## The maximum atomic spin moments of crystals that contain sulfur

We calculated the maximum atomic spin moments of 14 crystals that contain sulfur using r2SCAN as implemented in Quantum ESPRESSO 7.5. The table below collects the values. The atomic positions and cells came from an earlier relaxation with PBE+D3(BJ). No calculation was needed for the mean atomic mass, which followed from each formula.

```
crystal	structure	mean atomic mass (u)	max. spin moment of an atom (μB)
NiPS3	C2/m	37	1.365
VMoS4	P-6m2	46	0.971
NbMnS4	P-6m2	46	3.142
NbFeS4	P-6m2	46	2.534
NbVMo2S8	P-6m2	49	0.995
RuS2	CdI2 type	55	0.939
TiReMo2S8	P3m1	57	0.520
VWMo2S8	P-6m2	57	0.955
VWS4	P-6m2	61	0.965
VWS4	P-3m1	61	0.963
NbReS4	P-6m2	68	0.489
TaReMo2S8	P3m1	68	0.534
ReWMo2S8	P3m1	68	0.623
TaReS4	P-6m2	83	0.003
```

Broadly, the crystals with the larger maximum atomic spin moments were those with the lower mean atomic masses. One exception was VWS4 (P-6m2) compared with RuS2. Its maximum atomic spin moment was larger, at 0.965 μB versus 0.939 μB, but its mean atomic mass, at 61 u, was higher than the 55 u of RuS2. A similar departure appeared when NbMnS4 was set beside NiPS3. Although the maximum atomic spin moment of NbMnS4 was larger, at 3.142 μB to 1.365 μB, its mean atomic mass was higher, at 46 u against 37 u. At one end of the range was NbMnS4, with a maximum atomic spin moment of 3.142 μB. At the other was TaReS4, with 0.003 μB. Averaged over the 4 crystals that contain niobium, the maximum atomic spin moment came to 1.790 μB. For the others it was 0.784 μB.